For 10 crystals of space group P3m1 we have calculated the band gaps with TASK, using VASP, and the results are collected in the following table. All crystal structures had first been relaxed with r2SCAN, and the calculations were then carried out on those structures. Unlike the other columns, the mean atomic mass is not calculated but simply read off from the formula.

| crystal | mean atomic mass (u) | band gap (eV) |
|---|---|---|
| AlIn5Sb3As3 | 99.3 | 0.00 |
| LiGaTe2 | 83.0 | 0.49 |
| Si7Sn9 | 79.1 | 0.00 |
| Al5GaSb6 | 77.9 | 1.43 |
| AlGa2InAs4 | 72.6 | 1.28 |
| Ga2InAs2P | 72.5 | 1.06 |
| Zn3Cd3Se2S4 | 68.3 | 2.73 |
| AlGa2As3 | 65.2 | 1.85 |
| GaB2SbAs2 | 60.5 | 0.72 |
| AlGa2InP4 | 50.6 | 1.95 |

We can see a general tendency here: where the mean atomic mass is higher, the band gap is mostly smaller. Looking closely, Al5GaSb6 and GaB2SbAs2 do not fit the pattern. The mean atomic mass is 77.9 u for Al5GaSb6 and 60.5 u for GaB2SbAs2, while the band gap is 1.43 eV for Al5GaSb6 and 0.72 eV for GaB2SbAs2, so the band gap of Al5GaSb6 is larger.